The mean nearest-neighbour distance and density of crystals of three elements

This section turns to 9 crystals of three elements, whose mean nearest-neighbour distance and density were computed with MACE-MPA-0 as implemented in MACE 0.3.16 and are listed in the table that follows. It should be kept in mind that the mean atomic mass is determined by the formula and is not an outcome of the calculations.

| crystal | structure | mean nearest-neighbour distance (Å) | mean atomic mass (u) | density (g/cm³) |
|---|---|---|---|---|
| Li2VF6 | P-31m | 1.9386 | 19.9 | 3.023 |
| Sc2Ti2O7 | C2/m | 1.8910 | 27.1 | 3.324 |
| MoSiC2 | P3m1 | 1.9262 | 37.0 | 5.332 |
| InI3O9 | P6_3 | 1.8590 | 49.2 | 4.825 |
| YTaO4 | I-4m2 | 2.0314 | 55.6 | 6.091 |
| CdNi3N | Pm-3m | 2.0963 | 60.5 | 8.654 |
| Hf2Ni3Si4 | Cmce | 2.4146 | 71.7 | 8.814 |
| WSiGe | Fmm2 | 2.6207 | 94.9 | 10.963 |
| MnCd3Te4 | Pmm2 | 2.8210 | 112.8 | 5.231 |

On the whole, crystals with a larger mean nearest-neighbour distance also tend to have a higher mean atomic mass, although the tendency is not without exceptions. Li2VF6 runs against this tendency: its mean nearest-neighbour distance of 1.9386 Å is larger than that of InI3O9 (1.8590 Å), yet its mean atomic mass, 19.9 u, is lower than the 49.2 u found for InI3O9. Within this set, MnCd3Te4 has the largest mean nearest-neighbour distance, at 2.8210 Å, whereas InI3O9 has the smallest mean nearest-neighbour distance, at 1.8590 Å.